**Crystals that contain molybdenum: bulk modulus, Young's modulus, maximum zone-centre phonon frequency without LO shift and Poisson's ratio**

The table covers 8 crystals that contain molybdenum. Each row gives the bulk modulus, Young's modulus, maximum zone-centre phonon frequency without LO shift and Poisson's ratio as calculated with SevenNet-0+D3(BJ) in SevenNet.

```
crystal,bulk modulus (GPa),Young's modulus (GPa),"max. phonon at Γ, no LO shift (cm⁻¹)",Poisson's ratio
WMo3Se2S6 (Imm2),58,69.5,429,0.30
WMo3S8 (Pmm2),72,85.8,419,0.30
W2MoSe3S3 (Cm),59,60.4,396,0.33
WMoTe4 (Cm),50,46.9,226,0.34
Mo4Te3Se5 (Pm),52,45.2,319,0.36
Mo4TeSe7 (Pm),58,45.9,346,0.37
Mo2TeSeS2 (Pm),56,44.0,400,0.37
Mo2TeS3 (Imm2),59,45.8,461,0.37
```

The maximum zone-centre phonon frequency without LO shift ranges from 226 cm⁻¹ for WMoTe4 up to 461 cm⁻¹ for Mo2TeS3. There is a tendency for the bulk modulus to be higher where the maximum zone-centre phonon frequency without LO shift is higher. The trend breaks for WMo3Se2S6 and W2MoSe3S3. Although WMo3Se2S6 has the higher maximum zone-centre phonon frequency without LO shift of the two (429 cm⁻¹ and 396 cm⁻¹), its bulk modulus is lower, at 58 GPa against 59 GPa.

Not all of these crystals are necessarily possible to make, and calculations like these cannot decide that. Some exist only on paper.